# Density of states near the Fermi level, mean nearest-neighbour distance and surface energy for a set of films with (10-10) faces

I ran PBE calculations in Quantum ESPRESSO 7.5 for 10 films with (10-10) faces. The table gives the resulting density of states near the Fermi level, mean nearest-neighbour distance and surface energy for each of them.

```
crystal	crystal structure	film	DOS within 0.2 eV of the Fermi level (states/eV per atom)	mean nearest-neighbour distance (Å)	surface energy (J/m²)
Ti2CN(10-10)	R-3m	3.5 Å	0.388	1.991	2.66
Hf3CN2(10-10)	P-3m1	11.2 Å	0.256	2.176	2.64
Ti2O(10-10)	CdI2 type	5.2 Å	1.705	2.026	2.51
TaNbN2(10-10)	P-3m1	7.6 Å	0.487	2.159	2.10
W2MoN3(10-10)	P-62m	17.2 Å	0.552	2.158	1.92
CoCu(10-10)	NiAs type	8.6 Å	0.996	2.448	1.75
TiAl(10-10)	P-3m1	10.2 Å	1.007	2.754	1.49
Pd2Si(10-10)	P-62m	17.0 Å	0.233	2.453	1.41
Pd6SiGe2(10-10)	P-62m	17.4 Å	0.270	2.511	1.23
NaHg2(10-10)	P6/mmm	9.0 Å	0.353	3.171	0.35
```

No crystal in the table has a mean nearest-neighbour distance above that of NaHg2(10-10) (3.171 Å) or below that of Ti2CN(10-10) (1.991 Å). I see a tendency for mean nearest-neighbour distance and surface energy to move in opposite directions, with some exceptions. Among the exceptions I count Hf3CN2(10-10) and W2MoN3(10-10). Here the crystal with the larger mean nearest-neighbour distance, Hf3CN2(10-10) (2.176 Å against 2.158 Å), has the higher surface energy (2.64 J/m² against 1.92 J/m²).